### A look at the mean nearest-neighbour distance, minimum direct gap and electron affinity of films that contain calcium

What follows is a table of mean nearest-neighbour distance, minimum direct gap and electron affinity for 21 films that contain calcium, all of it calculated with PBEsol in VASP.

| crystal | crystal structure | film | mean nearest-neighbour distance (Å) | minimum direct gap (eV) | electron affinity (eV) |
|---|---|---|---|---|---|
| CaO(001) | rock salt | 14.3 Å | 2.3550 | 3.06 | 1.044 |
| SrCaO2(11-20) | P-6m2 | 5.1 Å | 2.2376 | 0.90 | 1.562 |
| CaMgC2N4(010) | C2/m | 8.6 Å | 1.4868 | 3.17 | 1.603 |
| Ca2IN(11-20) | R-3m | 7.5 Å | 2.5055 | 1.42 | 2.100 |
| SrCaS2(110) | – | 8 Å, Ca at the surface | 2.7737 | 2.43 | 2.428 |
| CaSO4(110) | F-43m | 9.0 Å | 1.5841 | 4.21 | 2.445 |
| CaC2(010) | C2/c | 4.1 Å | 1.6486 | 3.38 | 2.563 |
| CaMg2Sb2(0001) | P-3m1 | 7.5 Å | 2.8559 | 1.63 | 2.586 |
| CaHfO2F2(11-20) | R3m | 5.5 Å | 2.0458 | 4.59 | 2.621 |
| Ca4Bi2O(100) | I4/mmm | 4.7 Å | 2.6385 | 0.65 | 2.644 |
| Ca4P2O(100) | I4/mmm | 11.1 Å | 2.4948 | 0.19 | 2.726 |
| Ca4Sb2Se(11-20) | P-6m2 | 12.4 Å | 2.9094 | 0.89 | 2.772 |
| Ca2SbCl(11-20) | P3m1 | 9.2 Å | 2.8139 | 1.29 | 2.798 |
| CaLi2SiO4(100) | I-42m | 5.0 Å | 1.7776 | 3.56 | 3.068 |
| Ca3Br2F4(111) | – | 9 Å, Br at the surface | 2.4526 | 4.33 | 3.140 |
| CaTiO3(100) | Pnma | 5.4 Å | 1.9270 | 3.14 | 3.205 |
| CaLi4MgSi2(11-20) | R3m | 11.2 Å | 2.6148 | 0.22 | 3.428 |
| CaLi2GeO4(100) | I-42m | 5.1 Å | 1.8591 | 3.47 | 3.457 |
| CaZn2P2(10-11) | P-3m1 | 12.3 Å | 2.4629 | 1.01 | 3.932 |
| Ca2ZrSnS6(010) | P2_1/c | 7.0 Å | 2.4692 | 1.34 | 4.633 |
| CaSb2O6(11-20) | P-31m | 10.5 Å | 2.0034 | 1.80 | 5.400 |

If I sort the table by electron affinity, CaSb2O6(11-20) comes out on top at 5.400 eV and CaO(001) at the bottom at 1.044 eV. In this table I find no clear connection between the electron affinity and the minimum direct gap. Nearly equal electron affinities need not mean similar minimum direct gaps. CaHfO2F2(11-20) has 2.621 eV and 4.59 eV, Ca4Bi2O(100) has 2.644 eV and 0.65 eV.